**Computed mean nearest-neighbour distance and surface energy of films that contain gold**

Let's look at 12 films that contain gold. We use UPET 0.3.1 with PET-OMat-S to calculate their mean nearest-neighbour distance and surface energy, and the table sums them up.

```
crystal            crystal structure    film  mean nearest-neighbour distance (Å)  surface energy (J/m²)
InAuTeSe(11-20)                  R3m   6.8 Å                                2.618                    0.2
LaAu(010)                       Cmcm  11.4 Å                                3.110                    0.6
CeAuSb2(100)                  P4/nmm   4.4 Å                                2.896                    0.6
Au3Bi(100)                      Pmmn   7.0 Å                                2.837                    0.7
AuPd2Sn2(11-20)                 P3m1   4.4 Å                                2.753                    0.7
AgAu(11-20)                     R-3m   7.3 Å                                2.851                    0.9
Al2In2CoAu(11-20)               R-3m   4.2 Å                                2.563                    0.9
ThAu2Si2(100)                 I4/mmm   4.3 Å                                2.636                    1.1
Mn2Au5(100)                     C2/m   9.0 Å                                2.758                    1.1
AuPd(11-20)                     R-3m   8.5 Å                                2.781                    1.3
NiAu(110)                     P4/mmm   8.3 Å                                2.623                    1.4
Hf4ZnAu(100)                    C2/m  17.0 Å                                2.903                    2.2
```

If we scan the mean nearest-neighbour distance column, LaAu(010) comes out on top and Al2In2CoAu(11-20) ends up at the bottom. In this table, mean nearest-neighbour distance and surface energy don't track each other in any clear way. InAuTeSe(11-20) and NiAu(110) have almost the same mean nearest-neighbour distance, 2.618 Å and 2.623 Å, but their surface energy differs clearly: 0.2 J/m² against 1.4 J/m².